Crystals that contain aluminium: band gaps

For 7 crystals that contain aluminium, the band gaps were calculated with HSE06@PBE in GPAW 26.7.0. The values are given below. The calculations used structures previously relaxed with PBE. The column of mean atomic mass was obtained from the formula alone.

| crystal | structure | mean atomic mass (u) | band gap (eV) |
|---|---|---|---|
| AlPO4 | P3_121 | 20.3 | 7.430 |
| NbAlO4 | C2/m | 30.6 | 5.538 |
| LuYAl2O6 | P4/mmm | 41.4 | 4.757 |
| MgAl2C2 | P-3m1 | 20.5 | 2.457 |
| AlGa2InP4 | P-42m | 50.6 | 2.072 |
| AlGaAsP | I2_12_12_1 | 50.7 | 2.029 |
| Al2Ga3As4P | Cm | 59.4 | 1.710 |

A tendency is seen for the mean atomic mass to be lower in crystals whose band gap is larger. NbAlO4 and MgAl2C2 run against this. NbAlO4 has the larger band gap (5.538 eV against 2.457 eV), but its mean atomic mass, 30.6 u, is higher than the 20.5 u of MgAl2C2. The band gap ranges from 1.710 eV for Al2Ga3As4P to 7.430 eV for AlPO4. The 3 crystals that contain oxygen have a mean band gap of 5.908 eV, the others one of 2.067 eV.

It is not shown by these calculations that all of the crystals can be made. Some exist only on paper.